Crystals of space group Cm and their minimum direct gap and effective electron mass

Calculations with GLLB-SC in GPAW gave the minimum direct gap and effective electron mass of 9 crystals of space group Cm. The table shows the results. These calculations start from structures relaxed beforehand with r2SCAN+D3(BJ). The column for mean atomic mass does not come from the calculations. It is taken from the formula.

```
crystal      minimum direct gap (eV)  mean atomic mass (u)  electron mass (mₑ)
AlB7N8                         4.363                    13                1.64
ZrSn2Se3S3                     1.436                    74                0.79
HfSn2SeS5                      1.992                    73                0.71
Ga2TeSe                        1.822                    87                0.22
Ga3In3Se4S2                    1.563                    78                0.17
Bi3SbTe5S                      0.703                   142                0.17
BiSb3Se6                       0.451                   105                0.15
Ga6TeSe5                       1.558                    78                0.15
Ga3InSe4                       1.425                    80                0.14
```

There is an inverse trend between the minimum direct gap and the mean atomic mass. Crystals with a larger minimum direct gap mostly show a lower mean atomic mass. Ga2TeSe and ZrSn2Se3S3 break the pattern. The minimum direct gap is 1.822 eV for Ga2TeSe and 1.436 eV for ZrSn2Se3S3. The mean atomic mass is 87 u for Ga2TeSe and 74 u for ZrSn2Se3S3, so that of Ga2TeSe is higher.

Not all of these crystals may be possible to make. The calculations do not settle this, and some exist only on paper.